# Computed layer spacing and maximum atomic spin moment of sheets that contain tellurium

The unnamed code was used to compute the layer spacing and maximum atomic spin moment of 8 sheets that contain tellurium with rVV10. The table collects the results.

| crystal | layer spacing (Å) | max. spin moment of an atom (μB) |
|---|---|---|
| CoMoTeO6 | 8.8809 | 2.558 |
| MgTiSnTe4 | 14.2070 | 0.487 |
| VCr2Te4Se2 | 6.4040 | 2.508 |
| VNi3Te8 | 5.7398 | 1.518 |
| MnFeP2Te6 | 6.3256 | 3.005 |
| CrSiTe3 | 6.9423 | 3.003 |
| CrTe2 | 6.2322 | 2.675 |
| Cr2SiGeTe6 | 6.9313 | 2.994 |

The maximum atomic spin moment and the layer spacing show no clear link in this table. On average, the maximum atomic spin moment is 2.795 μB for the 4 crystals that contain chromium, and 1.892 μB for the others.